Using GPAW with r2SCAN, the elastic constant C13, lattice parameter c and elastic constant C12 were calculated for each of 6 crystals of space group I-42d that contain phosphorus, and the table records the results.

```json
[
  {"crystal": "CdSnP2", "C13 (GPa)": 52.43, "c (Å)": 11.5879, "C12 (GPa)": 51.26},
  {"crystal": "MgGeP2", "C13 (GPa)": 58.89, "c (Å)": 10.6266, "C12 (GPa)": 51.34},
  {"crystal": "CdGeP2", "C13 (GPa)": 58.92, "c (Å)": 10.8462, "C12 (GPa)": 54.80},
  {"crystal": "ZnGeP2", "C13 (GPa)": 60.71, "c (Å)": 10.7354, "C12 (GPa)": 58.38},
  {"crystal": "MgSiP2", "C13 (GPa)": 65.92, "c (Å)": 10.2023, "C12 (GPa)": 53.86},
  {"crystal": "ZnSiP2", "C13 (GPa)": 68.41, "c (Å)": 10.4722, "C12 (GPa)": 63.19}
]
```

The table showed a tendency for the lattice parameter c to be smaller in crystals whose elastic constant C13 was higher. One exception was CdGeP2. Its elastic constant C13 of 58.92 GPa was higher than the 58.89 GPa of MgGeP2, but its lattice parameter c of 10.8462 Å was larger than the 10.6266 Å of MgGeP2.